The table below lists the formation energy, band gap and mean nearest-neighbour distance of 12 crystals of space group R32, all calculated with r2SCAN in VASP.

| crystal | formation energy (eV/atom) | band gap (eV) | mean nearest-neighbour distance (Å) |
|---|---|---|---|
| Co5Mo3 | 0.297 | 0.0 | 2.3503 |
| Ru5Mo3 | 0.121 | 0.0 | 2.5045 |
| Mg5In | −0.056 | 0.0 | 3.1442 |
| Nb3Al2W3 | −0.148 | 0.0 | 2.6075 |
| Mo3PC2 | −0.169 | 0.0 | 2.2452 |
| Nb3Pt2Mo3 | −0.307 | 0.0 | 2.6081 |
| Pd3Se2 | −0.316 | 0.0 | 2.5444 |
| Ni3S2 | −0.453 | 0.0 | 2.2349 |
| AlAg3O3 | −0.901 | 0.0 | 1.9085 |
| Ag3BO3 | −0.993 | 0.0 | 1.7185 |
| HfNb5N6 | −1.450 | 0.0 | 2.2077 |
| SrTiBi2O6 | −2.049 | 0.9 | 2.0622 |

Mg5In stands out with the largest mean nearest-neighbour distance in the table (3.1442 Å), and Ag3BO3 has the smallest mean nearest-neighbour distance (1.7185 Å). As a rule, though not without exceptions, a crystal with a larger mean nearest-neighbour distance in this table also has a higher formation energy. Not every crystal fits, though. Nb3Pt2Mo3 has a mean nearest-neighbour distance of 2.6081 Å against 2.3503 Å for Co5Mo3, but its formation energy, at −0.307 eV/atom, is lower than the 0.297 eV/atom of Co5Mo3. Mo3PC2 and HfNb5N6 have nearly the same mean nearest-neighbour distance (2.2452 Å and 2.2077 Å), but their values of formation energy differ clearly: −0.169 eV/atom against −1.450 eV/atom.